Computed band gaps for a set of crystals that contain lead

Calculations with revPBE in Quantum ESPRESSO yielded the band gaps of 17 crystals that contain lead, which are listed below. These calculations were performed on structures relaxed earlier with PBEsol. Only the mean atomic mass is taken directly from the formula rather than from the calculations.

```
crystal,band gap (eV),mean atomic mass (u)
NbGaPb2O6 (P4/mmm),1.2,67.3
Sr2NbPbO6 (P4/mmm),0.0,57.1
HfSnPb2O6 (P4mm),2.5,80.8
Sr4TiNb2PbO12 (P4/mmm),0.0,49.2
Hf2SiPbO8 (I-4m2),2.2,60.0
BaZr3Pb2O9 (Amm2),3.4,64.6
ZrTiPb2O6 (P4/mmm),2.3,64.9
Ge3Pb (P6_3mc),0.0,106.3
ZrHfPb2O6 (P4/mmm),2.6,78.0
CaTi2PbO6 (P4mm),1.6,43.9
YAuPb (half-Heusler),0.0,164.4
ZrNbPb2O6 (Pmm2),0.0,69.5
BaGe2PbO6 (P4/mmm),0.0,58.6
HfSnPb2O6 (P4/mmm),2.6,80.8
BaTi2PbO6 (P4mm),1.7,53.6
Ba2WPbO6 (I4/m),2.1,76.2
TiSnPb2O6 (P4mm),1.8,67.7
```

Those 4 crystals that contain niobium show a mean band gap of 0.3 eV, whereas the others show 1.8 eV. Within this set, the band gap does not vary in any consistent way with the mean atomic mass.